Calculated density of states near the Fermi level, maximum zone-centre phonon frequency without LO shift, volume per atom and minimum optical phonon frequency of crystals that contain titanium

This table gives density of states near the Fermi level, maximum zone-centre phonon frequency without LO shift, volume per atom and minimum optical phonon frequency for 9 crystals that contain titanium. Calculations done in VASP 6.6.1 at the PBE level.

| crystal | DOS within 0.2 eV of the Fermi level (states/eV per atom) | max. phonon at Γ, no LO shift (cm⁻¹) | volume per atom (Å³) | min. optical phonon at Γ (cm⁻¹) |
|---|---|---|---|---|
| TiTaC (P3m1) | 1.00 | 622.2 | 13.5 | 161 |
| Ti3AlC (Pm-3m) | 0.61 | 683.6 | 14.6 | 220 |
| Ti3GaN4 (Pm-3m) | 0.44 | 521.6 | 9.8 | 162 |
| Zr3TiN2 (Amm2) | 0.52 | 540.6 | 15.3 | 56 |
| ZrTiSi2 (Pmn2_1) | 0.31 | 418.6 | 16.4 | 156 |
| Zr3TiN4 (P4/mmm) | 0.38 | 597.8 | 11.6 | 137 |
| TiCrC2 (P4/mmm) | 0.64 | 706.7 | 9.4 | 217 |
| TiNbCo2 (P4/mmm) | 0.76 | 280.7 | 13.5 | 131 |
| TiAlNiCu (P4mm) | 0.80 | 286.8 | 13.4 | 145 |

No clear link between density of states near the Fermi level and volume per atom in this table. Average density of states near the Fermi level: 0.40 states/eV per atom over the 3 crystals that contain zirconium, 0.71 states/eV per atom over all others. For density of states near the Fermi level, TiTaC is at the top with 1.00 states/eV per atom and ZrTiSi2 at the bottom with 0.31 states/eV per atom.